Calculated minimum direct gap, density and lattice parameter a of crystals with the half-Heusler structure

Table 1 lists the minimum direct gap, density and lattice parameter a of 10 crystals with the half-Heusler structure, calculated at the r2SCAN level with GPAW. From the formula alone, the mean atomic mass is fixed, so it is not a computed result.

```
crystal,minimum direct gap (eV),density (g/cm³),mean atomic mass (u),a (Å)
HfPdPb,1.491,12.42,164,6.4086
TiPtSn,1.652,10.13,121,6.1895
YPdBi,0.242,8.98,135,6.6876
TiFeTe,1.738,7.69,77,5.8465
PbHF,3.259,7.62,76,5.8301
NbCoSi,1.490,6.80,60,5.6026
ZnHF,2.656,4.88,28,4.8803
LiAgS,0.678,4.55,49,5.9840
NaAlGe,0.647,3.22,41,6.3226
CaHF,5.573,2.50,20,5.4216
```

A larger lattice parameter a mostly goes together with a smaller minimum direct gap. For HfPdPb and LiAgS, the trend does not hold: the lattice parameter a is 6.4086 Å for HfPdPb and 5.9840 Å for LiAgS, whereas the minimum direct gap is 1.491 eV and 0.678 eV, respectively, so the minimum direct gap of HfPdPb is larger. Nor does the tendency hold for TiPtSn and NbCoSi. Here the lattice parameter a of TiPtSn, 6.1895 Å, is larger than the 5.6026 Å of NbCoSi, but the corresponding minimum direct gap values are 1.652 eV and 1.490 eV, so the minimum direct gap of TiPtSn is larger. Among the crystals listed, the largest minimum direct gap is found for CaHF, at 5.573 eV, while YPdBi has the smallest, at 0.242 eV.